In the table that follows, 13 crystals of the NiAs type are listed together with their lattice parameter c and mean nearest-neighbour distance, as calculated with AM05 in SIESTA 5.4.2.

| crystal | c (Å) | mean nearest-neighbour distance (Å) |
|---|---|---|
| SiGe | 5.7811 | 2.6111 |
| MnBi | 5.6426 | 2.8205 |
| CoSb | 5.1197 | 2.5605 |
| NiBi | 5.1439 | 2.6432 |
| PbTe | 7.9353 | 3.2652 |
| CdSe | 6.5974 | 2.8417 |
| NbTe | 5.2867 | 2.7774 |
| NiAs | 4.9566 | 2.4246 |
| NiP | 4.8181 | 2.3052 |
| NiSb | 5.0743 | 2.5680 |
| InSn | 6.4365 | 3.0750 |
| MgTe | 6.8567 | 2.9789 |
| TiTe | 7.2615 | 2.7777 |

The largest mean nearest-neighbour distance in the table is found for PbTe (3.2652 Å), and the smallest mean nearest-neighbour distance for NiP (2.3052 Å). The mean nearest-neighbour distance tends to be larger where the lattice parameter c is larger. The tendency does not hold for TiTe and InSn. Here TiTe has the larger lattice parameter c (7.2615 Å, against 6.4365 Å for InSn), but its mean nearest-neighbour distance, 2.7777 Å, is smaller than the 3.0750 Å found for InSn.